# Table of band gaps for crystals that contain sulfur

Here we list band gaps for 16 crystals that contain sulfur. The calculations used G0W0@LDA and were run in ABINIT. Before these calculations, all structures had been relaxed with PBEsol. Mean atomic mass comes from the chemical formula, not from the calculations.

| crystal | band gap (eV) | mean atomic mass (u) |
|---|---|---|
| Cs2HgS (Heusler) | 2.85 | 125 |
| Cd2TeS (P-4m2) | 1.16 | 96 |
| Cd2SeS (P-4m2) | 1.44 | 84 |
| BaHfS3 (P3m1) | 2.49 | 82 |
| ZnCdHgS3 (P3m1) | 1.15 | 79 |
| Sr2SeS (P4/mmm) | 3.56 | 72 |
| Rb2S (P6_3/mmc) | 3.74 | 68 |
| TiPbSO2 (P4mm) | 2.14 | 64 |
| MgCd2S3 (P3m1) | 2.73 | 58 |
| Sr3SO2 (P-3m1) | 4.11 | 54 |
| Mg2TeS (P3m1) | 2.60 | 52 |
| Cu4SO (P-43m) | 1.74 | 50 |
| RbLiS (P4/nmm) | 4.57 | 41 |
| KLiS (P4/nmm) | 4.96 | 26 |
| NaLiS (P4/nmm) | 4.87 | 21 |
| KLiH2S2 (P-4m2) | 4.95 | 19 |

KLiS has the largest band gap in the table, 4.96 eV. ZnCdHgS3 has the smallest band gap, 1.15 eV. As a rule of thumb, a larger band gap comes with a lower mean atomic mass in this table. Some crystals do not follow it. One exception is Sr2SeS. It has a larger band gap than Cu4SO (3.56 eV against 1.74 eV), but its mean atomic mass is higher (72 u against 50 u). Cs2HgS and ZnCdHgS3 also break the trend. Band gap: 2.85 eV for Cs2HgS, 1.15 eV for ZnCdHgS3. Mean atomic mass: 125 u for Cs2HgS, 79 u for ZnCdHgS3. So Cs2HgS has the larger band gap but the higher mean atomic mass.